**Calculated volume per atom and formation energy for crystals of two elements**

This table covers 16 crystals of two elements. For each, the volume per atom and formation energy were computed with PBE. VASP was used. Volumes calculated with PBE are usually slightly larger than measured ones. As a result, densities are slightly too low.

```
crystal    structure  volume per atom (Å³)  formation energy (eV/atom)
Li3La          Fm-3m                 26.04                      0.1930
HfW             Cmmm                 18.41                      0.1800
CeZr3     Cu3Au type                 24.42                      0.1179
Co2Ir         I4/mmm                 12.20                      0.0718
RhRu4         I4/mmm                 13.86                      0.0718
In3Cu7            C2                 15.16                      0.0662
CuRh              Cm                 13.22                      0.0564
GaSb       rock salt                 24.38                      0.0448
SrMg2           Cmcm                 32.16                     -0.0263
Al7Cu           R-3m                 15.82                     -0.0357
FeCo       CsCl type                 11.48                     -0.0625
NbP      zinc blende                 21.71                     -0.0788
LaRu2    cubic Laves                 19.09                     -0.0948
IrMo3          Pm-3n                 15.54                     -0.1009
Ta5C6       P6_3/mcm                 11.98                     -0.2192
CdSe       rock salt                 23.68                     -0.4743
```

At the top of the range in volume per atom stands SrMg2, with 32.16 Å³. At the bottom stands FeCo, with 11.48 Å³. For these crystals, the formation energy cannot be told from the volume per atom. No clear relation is found.